# Calculated maximum atomic spin moment and band gap of crystals of space group I4mm

Calculations with vdW-DF-cx in SIESTA supply the maximum atomic spin moment and band gap of the 8 crystals of space group I4mm shown below. Structural relaxation preceded these calculations and was carried out with PBEsol. The mean atomic mass is not a result of the calculations. It follows directly from the chemical formula.

```
crystal   mean atomic mass (u)  max. spin moment of an atom (μB)  band gap (eV)
NaNiAgF4                  37.9                              1.68          0.422
RbNaNiF4                  34.7                              1.68          0.539
KNaNiF4                   28.1                              1.68          0.442
CsNaNiF4                  41.5                              1.68          0.500
Mn2Fe2Ni                  56.1                              2.51          0.000
Fe2Co2Ni                  57.6                              2.58          0.000
LuVHg                    142.2                              2.71          0.000
Fe2NiPt2                 112.1                              2.81          0.000
```

- A mean maximum atomic spin moment of 1.68 μB is found for the 4 crystals that contain sodium, and one of 2.65 μB for all other crystals in the table.
- In general, a higher mean atomic mass is accompanied by a larger maximum atomic spin moment, though the relation is not strict.
- The tendency does not hold for LuVHg and Fe2NiPt2. With a mean atomic mass of 142.2 u, LuVHg lies above Fe2NiPt2 at 112.1 u, yet the maximum atomic spin moment of LuVHg is smaller, with 2.71 μB against 2.81 μB.